## Point defects in crystals that contain antimony: outward shift of the neighbours, maximum shift of a host atom, gap between filled and empty levels and defect formation energy

This table holds outward shift of the neighbours, maximum shift of a host atom, gap between filled and empty levels and defect formation energy for 7 point defects in crystals that contain antimony, each obtained from PBE calculations run in VASP 6.6.1.

| crystal | crystal structure | defect | mean outward shift of neighbours (Å) | max. shift of a host atom (Å) | gap between filled and empty levels (eV) | defect formation energy (eV) |
|---|---|---|---|---|---|---|
| Al3SbP2 | Cc | Sb-on-Al antisite (site 1 of 3), cell of 36 atoms | 0.25 | 0.43 | 0.00 | 2.4 |
| Al2InSb3 | P3m1 | In-on-Al antisite (site 2 of 2), cell of 24 atoms | 0.11 | 0.14 | 0.42 | 0.1 |
| BiSbTe2Se | – | Te-on-Se antisite, sheet, cell of 35 atoms | 0.09 | 0.10 | 0.72 | 0.4 |
| Al3SbAs2 | P3m1 | Al-on-As antisite (site 4 of 4), cell of 36 atoms | 0.06 | 0.08 | 0.00 | 3.2 |
| GaInSbAs | P3m1 | In vacancy, cell of 35 atoms | -0.32 | 0.38 | 0.00 | 2.7 |
| CsSb2S4 | P-1 | Sb vacancy (site 2 of 2), cell of 27 atoms | 0.34 | 1.41 | 0.12 | 2.6 |
| Al2In2Sb3As | Pmm2 | As-on-Al antisite (next to 2 As and 2 Sb), cell of 32 atoms | 0.10 | 0.25 | 0.40 | 1.3 |

Where the gap between filled and empty levels is larger, the defect formation energy is usually lower. Compare the Te-on-Se antisite in BiSbTe2Se with the In-on-Al antisite in Al2InSb3: gap between filled and empty levels 0.72 eV and 0.42 eV, defect formation energy 0.4 eV and 0.1 eV. Here the larger gap between filled and empty levels comes with the higher defect formation energy.

These are neutral defects, and their energies use the pure elements as the source and sink of atoms.